## Mean nearest-neighbour distance and density of crystals of space group Imma

This table covers 16 crystals of space group Imma. Their mean nearest-neighbour distance and density were calculated with PBEsol using VASP.

| crystal | mean nearest-neighbour distance (Å) | density (g/cm³) |
|---|---|---|
| CaLi2 | 3.051 | 1.1 |
| SiGeSn | 2.490 | 4.8 |
| MgZnGeO4 | 1.872 | 5.3 |
| AlGaO3 | 1.845 | 5.3 |
| YVO3 | 2.019 | 5.7 |
| SrNbO3 | 2.137 | 5.9 |
| ZnGeSnO4 | 2.058 | 5.9 |
| AlCoGe | 2.398 | 6.1 |
| NiCu2O4 | 1.903 | 6.1 |
| ScAlGaInN4 | 2.126 | 6.3 |
| BaGe2SnO7 | 1.979 | 6.6 |
| MgTiPtO4 | 1.991 | 6.6 |
| AlNiCu | 2.460 | 6.7 |
| HfSnTe4 | 2.880 | 7.2 |
| RuPbO3 | 2.090 | 9.8 |
| CoIrW | 2.515 | 17.9 |

In this set, the mean nearest-neighbour distance does not follow the density in any recognizable way. CoIrW shows the highest density in the table (17.9 g/cm³), while CaLi2 shows the lowest (1.1 g/cm³).